**Computed change in volume per atom and distance to the site's neighbours for point defects in crystals that contain zirconium**

This table lists the change in volume per atom and distance to the site's neighbours of 10 point defects in crystals that contain zirconium, calculated with PBE+D3(BJ) in VASP 6.6.1.

\begin{tabular}{lrrrr}
\hline
crystal & crystal structure & defect & change in volume (\%) & mean distance to neighbours (Å) \\
\hline
ZrMoTeS3 & P3m1 & 5.56\% I & 2.03 & 2.7869 \\
Zr2TiSe3S3 & P3m1 & Bi-doped, cell of 36 atoms & 1.29 & 2.7604 \\
ZrHf3Se4S4 & P3m1 & Cl-doped, cell of 36 atoms & -0.11 & 2.6833 \\
ZrHf2Se6 & P-3m1 & Sc-doped, cell of 36 atoms & -1.19 & 2.6757 \\
ZrHfTi2S8 & P2/m & 6.25\% As & -1.09 & 2.6505 \\
ZrPtS4 & P3m1 & 6.25\% Cl & -0.09 & 2.6501 \\
ZrHfTe2S2 & Pm & 25\% As & -1.17 & 2.6295 \\
ZrSnS4 & P2/m & 12.5\% P & -2.22 & 2.6218 \\
ZrSe2 & CdI2 type & V-doped, cell of 27 atoms & -3.76 & 2.5728 \\
ZrCl3 & P6\_3/mcm & Hf-doped, cell of 24 atoms & -0.27 & 2.5069 \\
\hline
\end{tabular}

The largest change in volume per atom in the table belongs to ZrMoTeS3 with 5.56% I, at 2.03 %, and the smallest change in volume per atom belongs to V-doped ZrSe2, at −3.76 %. Crystals with a larger distance to the site's neighbours tend to have a larger change in volume per atom as well. Sc-doped ZrHf2Se6 and Hf-doped ZrCl3 go against the trend. With 2.6757 Å against 2.5069 Å, Sc-doped ZrHf2Se6 has the larger distance to the site's neighbours, yet its change in volume per atom of −1.19 % is smaller than the −0.27 % of Hf-doped ZrCl3. For the 7 crystals that contain sulfur, the mean change in volume per atom comes to −0.19 %. The remaining crystals average −1.74 %.